Computed shear modulus, Debye temperature, elastic constant C13 and bulk modulus of crystals of 5 elements

Each row is one of 15 crystals of 5 elements. The columns hold the shear modulus, Debye temperature, elastic constant C13 and bulk modulus. We calculated them in MACE 0.3.16 with MACE-MPA-0+D3(BJ).

```
crystal         structure  shear modulus (GPa)  elastic Debye temperature (K)  C13 (GPa)  bulk modulus (GPa)
BaNa2MgN2O8           P-3                   35                            452       38.1                66.0
Zn4SiGeSn2O12          R3                   93                            583      127.9               202.1
LaTaSiGeO8          I-4m2                   80                            521      138.0               197.9
Ba2Ca2BiAsS          I4mm                   18                            199       10.2                35.9
LiTaNbAgO6             R3                   60                            433       84.9               130.3
BaSr2Si6N2O12         P-3                   37                            436       29.9                71.1
Na2InH4ClO4        P4/nmm                   11                            279       25.7                29.1
LaScAlBiO6             R3                   79                            482       75.0               144.9
Zn2Cd2TeSe2S         P3m1                   17                            199       34.8                51.2
Sc4Al2GaInO12          R3                   89                            653      107.2               180.9
LuAl2CNO             R-3m                  121                            631      103.9               189.0
Na2GaH4ClO4        P4/nmm                   13                            335       25.0                29.6
ScNbSiGeO8          I-4m2                   78                            620      141.3               206.0
Sc3Al2Ga2InO12         R3                   88                            635      100.5               176.3
HfZnCdGeO6             R3                   89                            502      118.7               187.3
```

In most cases a higher shear modulus goes with a higher Debye temperature. Zn4SiGeSn2O12 and Sc3Al2Ga2InO12 break the pattern. Zn4SiGeSn2O12 has the higher shear modulus, at 93 GPa against 88 GPa. Its Debye temperature, 583 K, is lower than the 635 K of Sc3Al2Ga2InO12. The 4 crystals that contain aluminium have a mean Debye temperature of 600 K. For the others the mean is 414 K.